I ran PBE calculations in the unnamed code on 15 crystals that contain tantalum to get their elastic constant C12 and Young's modulus. The table gives the results.

```
crystal                C12 (GPa)  Young's modulus (GPa)
Ta2WN3 (P-62m)             255.8                 357.47
TaCo2Ir (P4/mmm)           231.0                 386.37
TaRu3 (Cu3Au type)         220.5                 338.23
TaIr3 (Cu3Au type)         218.8                 519.72
TaNb2N3 (P-6m2)            203.7                 541.63
TaRh3 (Cu3Au type)         188.6                 384.47
ZrTaN2 (P-6m2)             173.6                 412.40
HfTaN2 (P-6m2)             171.6                 436.91
TaP (I4_1md)               152.1                 312.00
TaAs (I4_1md)              143.4                 251.35
Li2TaNbO6 (P4/m)           103.8                 242.53
TaFeSb (half-Heusler)       99.6                 228.42
TaAlCu2 (P4mm)              95.4                 170.41
NaLiTa2O6 (R32)             51.2                 215.48
TaBe12 (I4/mmm)             -7.1                 319.69
```

The highest Young's modulus here belongs to TaNb2N3, at 541.63 GPa. At the other end is TaAlCu2, with 170.41 GPa. There is a tendency for the elastic constant C12 to be higher in crystals whose Young's modulus is higher, but it does not hold for every pair. Compare HfTaN2 with TaRu3: the first has the higher Young's modulus (436.91 GPa against 338.23 GPa) and still the lower elastic constant C12 (171.6 GPa against 220.5 GPa).